Crystals of space group P-3m1: density, formation energy, mean nearest-neighbour distance and minimum direct gap

What follows is a table of density, formation energy, mean nearest-neighbour distance and minimum direct gap for 10 crystals of space group P-3m1, computed with r2SCAN in VASP.

```
crystal       density (g/cm³)  formation energy (eV/atom)  mean nearest-neighbour distance (Å)  minimum direct gap (eV)
Li2GaBiO4                5.41                       −1.54                                1.886                     2.59
Ba2NaLiPd2H6             4.68                       −0.51                                2.040                     2.03
MgZn2O3                  5.85                       −2.05                                2.117                     2.58
Ba2SrTi3O9               5.75                       −3.46                                2.147                     2.39
MgSb2C2                  5.36                        0.55                                2.271                     2.08
BaAg2O2                  7.30                       −1.09                                2.530                     0.38
MgZn2S3                  4.17                       −1.00                                2.545                     1.66
Mg3P2                    2.32                       −0.78                                2.578                     2.55
MgZn2Se3                 5.60                       −0.82                                2.673                     0.90
Rb2PtSi2                 3.44                       −0.09                                2.712                     0.25
```

Of all entries, MgSb2C2 shows the highest formation energy, 0.55 eV/atom, and Ba2SrTi3O9 the lowest, −3.46 eV/atom. Crystals with a higher formation energy mostly have a lower density, though not in every case. An exception shows up with MgSb2C2, whose formation energy of 0.55 eV/atom is higher than that of Mg3P2 (−0.78 eV/atom). Its density, 5.36 g/cm³, is nonetheless higher than the 2.32 g/cm³ of Mg3P2. If you take the 4 crystals that contain oxygen, their formation energy averages −2.04 eV/atom, while the rest come to −0.44 eV/atom. In the series MgZn2O3 −2.05 eV/atom, MgZn2S3 −1.00 eV/atom, MgZn2Se3 −0.82 eV/atom, each step down the group increases the formation energy. As with any calculation of this kind, it is not clear from these results whether all of these crystals can be made. Some have never been made.